Table of Fermi velocity, volume per atom and density for crystals of two elements

The table below lists the Fermi velocity, volume per atom and density of 11 crystals of two elements, calculated with rVV10 in VASP. Note on the mean atomic mass: it follows from the composition and is not an output of the calculations.

```
crystal             mean atomic mass (u)  mean Fermi velocity (×10⁵ m/s)  volume per atom (Å³)  density (g/cm³)
RuSi2 (fluorite)                    52.4                           5.088                  15.7            5.545
TaN (rock salt)                     97.5                           9.520                  11.1           14.585
CuCl2 (P4/mmm)                      44.8                           3.819                  25.1            2.971
CdO (P4/nmm)                        64.2                           2.333                  14.8            7.227
Fe3Pt (Cu3Au type)                  90.7                           3.018                  13.3           11.327
WP (WC type)                       107.4                           6.326                  15.0           11.888
Al2Cu (Immm)                        39.2                          10.847                  14.7            4.411
ZrCu (P4/nmm)                       77.4                           4.734                  17.9            7.188
ZrC (rock salt)                     51.6                           5.540                  13.3            6.433
Al2Mo (I4/mmm)                      50.0                           3.089                  15.6            5.330
PtSi (wurtzite)                    111.6                           8.742                  20.3            9.121
```

Al2Cu tops the table for Fermi velocity with 10.847 ×10⁵ m/s, while CdO comes last with 2.333 ×10⁵ m/s. In this table, the Fermi velocity and the volume per atom show no clear relationship.